**Crystals that contain gallium: band gaps**

The band gaps given here for 10 crystals that contain gallium are computed values. They come from LDA calculations carried out with CP2K. The crystal structures were relaxed beforehand with PBE. The mean atomic mass is not a calculated result. It follows directly from the chemical formula. The band gaps in this study come from LDA. Such band gaps are usually smaller than measured ones.

| crystal | structure | mean atomic mass (u) | band gap (eV) |
|---|---|---|---|
| YGa3N4 | Cmmm | 44.3 | 0.0 |
| GaInSe2 | P2/m | 85.6 | 0.0 |
| Ga2SbP | F-43m | 73.0 | 0.0 |
| MnGaGe | P4/nmm | 65.8 | 0.0 |
| GaAlN2 | P4/mmm | 31.2 | 0.6 |
| ScAl2GaN4 | P4mm | 28.1 | 0.7 |
| GaFeSb2O6 | R3 | 46.5 | 0.7 |
| ScGaBi2O6 | R3 | 62.9 | 2.8 |
| GaAl3N4 | P6_3mc | 25.8 | 3.4 |
| AlGaO3 | R3c | 28.9 | 3.5 |

Averaged over the 3 crystals that contain oxygen, the band gap is 2.3 eV. Averaged over the rest, it is 0.7 eV. Crystals with a higher mean atomic mass tend to have a smaller band gap. The trend is not strict. ScGaBi2O6 and GaAlN2 run against this trend. ScGaBi2O6 has the higher mean atomic mass (62.9 u against 31.2 u). Yet its band gap is larger, at 2.8 eV against 0.6 eV.